A table of crystals with the wurtzite structure: lattice parameter c, mean nearest-neighbour distance and density

What follows is a set of 8 crystals with the wurtzite structure, with the lattice parameter c, mean nearest-neighbour distance and density of each worked out by calculation with r2SCAN+D4 in VASP.

```json
[
  {"crystal": "InSb", "c (Å)": 7.582, "mean nearest-neighbour distance (Å)": 2.8259, "density (g/cm³)": 5.639},
  {"crystal": "MgTe", "c (Å)": 7.422, "mean nearest-neighbour distance (Å)": 2.7861, "density (g/cm³)": 3.781},
  {"crystal": "AlSb", "c (Å)": 7.161, "mean nearest-neighbour distance (Å)": 2.6656, "density (g/cm³)": 4.223},
  {"crystal": "CdSe", "c (Å)": 7.059, "mean nearest-neighbour distance (Å)": 2.6474, "density (g/cm³)": 5.555},
  {"crystal": "InAs", "c (Å)": 7.059, "mean nearest-neighbour distance (Å)": 2.6341, "density (g/cm³)": 5.585},
  {"crystal": "AlAs", "c (Å)": 6.566, "mean nearest-neighbour distance (Å)": 2.4477, "density (g/cm³)": 3.736},
  {"crystal": "AlP", "c (Å)": 6.327, "mean nearest-neighbour distance (Å)": 2.3602, "density (g/cm³)": 2.370},
  {"crystal": "LiCl", "c (Å)": 6.192, "mean nearest-neighbour distance (Å)": 2.3562, "density (g/cm³)": 1.745}
]
```

InSb has the largest mean nearest-neighbour distance in the table, 2.8259 Å, and LiCl the smallest mean nearest-neighbour distance, 2.3562 Å. As a loose trend, the mean nearest-neighbour distance is larger in those crystals whose lattice parameter c is larger. Moving one element down its group, the mean nearest-neighbour distance rises at every step: AlP 2.3602 Å, AlAs 2.4477 Å, AlSb 2.6656 Å.